This page collects the calculated band gaps of 12 crystals that contain tellurium, obtained with vdW-DF-cx in SIESTA. Relaxation of the structures was done earlier with rVV10, not with the method used here. The mean atomic mass follows from the formula alone and was not calculated.

| crystal | band gap (eV) | mean atomic mass (u) |
|---|---|---|
| Sc2GeTe2S2 (R3m) | 0.434 | 69 |
| TaVSn2TeSeS6 (P3m1) | 0.000 | 72 |
| GeAs2Te2S2 (R3m) | 0.331 | 77 |
| GeSb2Te2S2 (R3m) | 0.404 | 91 |
| NbMo3Te6Se2 (Imm2) | 0.000 | 109 |
| Mo3SnTe6Se2 (Imm2) | 0.000 | 111 |
| GeBi2Te2S2 (R3m) | 0.462 | 116 |
| WMo3Te6Se2 (Imm2) | 0.672 | 116 |
| ZrMo3Te8 (Pm) | 0.000 | 117 |
| HfVPd3Te10 (Cm) | 0.000 | 122 |
| GeBi2Sb2Te7 (P3m1) | 0.292 | 136 |
| WTe2 (P6_3/mmc) | 0.844 | 146 |

There is no clear link between band gap and mean atomic mass here.